Computed density, lattice parameter b and mean nearest-neighbour distance of selected crystals of space group Pm

This file covers 10 crystals of space group Pm. Their density, lattice parameter b and mean nearest-neighbour distance are results of calculations with PET-MAD-S 1.6+D3(BJ) in UPET 0.3.1, not measured values.

```
crystal       density (g/cm³)  b (Å)  mean nearest-neighbour distance (Å)
Bi2Sb2Te3Se3             6.93   4.21                                 2.93
Bi3SbTe3Se3              7.27   4.25                                 2.93
MgZn2CdTe4               5.26   4.41                                 2.67
SbAsSeSI2                5.23   4.00                                 2.64
MgZn2CdSe4               4.93   4.10                                 2.48
W4SeS7                   7.85   3.19                                 2.42
MgZn2CdS4                3.85   3.91                                 2.36
GaIn3N4                  6.83   3.43                                 2.06
ScAlGaInN4               5.14   3.31                                 1.95
HfSi5N8                  4.52   2.98                                 1.74
```

Values of the lattice parameter b lie between 2.98 Å, for HfSi5N8, and 4.41 Å, for MgZn2CdTe4. In general, a larger lattice parameter b is accompanied by a larger mean nearest-neighbour distance, with some exceptions. One case that departs from this is GaIn3N4, whose lattice parameter b of 3.43 Å exceeds the 3.19 Å of W4SeS7, while its mean nearest-neighbour distance of 2.06 Å is smaller than the 2.42 Å of W4SeS7.